# Calculated elastic constant C13 and Debye temperature for crystals that contain palladium

For 8 crystals that contain palladium, elastic constant C13 and Debye temperature were calculated with MEAM using LAMMPS. The results are given below. Mean atomic masses are obtained from the formulas, not from the calculations.

```
crystal         C13 (GPa)  elastic Debye temperature (K)  mean atomic mass (u)
FePd (WC type)        125                         298.84                    81
Cu4Pd (I4/m)          139                         328.67                    72
V4Pd5 (I4/mmm)        170                         333.71                    82
FePd (R-3m)           115                         308.51                    81
FePd (P3m1)           118                         305.70                    81
Pd4Mo (I4/m)          191                         307.76                   104
AlPd8 (I4/mmm)        173                         278.15                    98
NiPd (P4/mmm)         156                         356.59                    83
```

The values of mean atomic mass and Debye temperature in the table are not related in a clear way.